Calculations with r2SCAN in the unnamed plane-wave code gave the gap between filled and empty levels, maximum atomic spin moment and distance to the site's neighbours shown below for 13 point defects in crystals that contain oxygen.

```
crystal	crystal structure	defect	gap between filled and empty levels (eV)	max. spin moment of an atom (μB)	mean distance to neighbours (Å)
BiFeO3	R3c	Pd-doped, cell of 30 atoms	0.0	3.888	2.0918
HfO2	P4_2/nmc	25% Co	0.5	3.157	1.8133
CrIn2TeO8	Cmmm	F-doped, cell of 24 atoms	0.3	2.477	2.0130
Na2Cu2TeO6	C2/m	P-doped, cell of 44 atoms	0.6	0.650	2.2252
MgO	wurtzite	4.17% N	1.5	0.618	2.0519
Ba3V2O8	R-3m	12.5% P	0.4	0.430	2.2552
TiO2	P6_422	16.7% F	0.0	0.314	1.9573
MgAl2O4	spinel	Ge-doped, cell of 56 atoms	0.4	0.292	2.0664
CdSiSnO5	C2/c	Ga-doped, cell of 32 atoms	0.2	0.253	1.8329
Na2MoO4	spinel	Ta-doped, cell of 28 atoms	0.0	0.206	1.8556
SiO2	C2	Ga-doped, cell of 24 atoms	0.0	0.185	1.8208
Mg2SiO4	P-3m1	12.5% Na	0.0	0.133	2.2277
Zr3HfO8	I-42m	Y-doped, cell of 48 atoms	0.0	0.060	2.2490
```

For these crystals, the maximum atomic spin moment is not a useful indicator of the distance to the site's neighbours. Of all entries, Ba3V2O8 with 12.5% P has the largest distance to the site's neighbours (2.2552 Å). The smallest belongs to HfO2 with 25% Co (1.8133 Å).